**Calculated elastic constant C12 and Poisson's ratio of crystals that contain tantalum**

This table summarises the elastic constant C12 and Poisson's ratio of 10 crystals that contain tantalum. The values are not measured but were calculated with PBE+D3(BJ) in the unnamed code.

```
crystal             C12 (GPa)  Poisson's ratio
TaSe2 (P6_3/mmc)         53.6           0.2794
HfTaSe4 (P-6m2)          48.6           0.2184
TiTaSe4 (P-6m2)          47.9           0.2245
TaF5 (I4/m)               5.9           0.2000
TaSe2 (CdI2 type)        24.1           0.2008
TaS2 (CdI2 type)         30.1           0.1887
Ta2Mo2TeSe7 (P3m1)       45.5           0.2488
Ta2W2O11 (R-3m)          70.1           0.2866
TaMoSe4 (P-6m2)          52.9           0.2307
TaWSeS3 (P3m1)           54.1           0.2392
```

Of the crystals listed, Ta2W2O11 has the highest elastic constant C12, at 70.1 GPa, and TaF5 the lowest elastic constant C12, at 5.9 GPa. The table shows a broad tendency for the Poisson's ratio to follow the elastic constant C12: where the elastic constant C12 is higher, the Poisson's ratio is usually higher too. One departure concerns HfTaSe4 and Ta2Mo2TeSe7. With an elastic constant C12 of 48.6 GPa, HfTaSe4 exceeds Ta2Mo2TeSe7 (45.5 GPa), while its Poisson's ratio, at 0.2184, is lower than that of Ta2Mo2TeSe7, at 0.2488.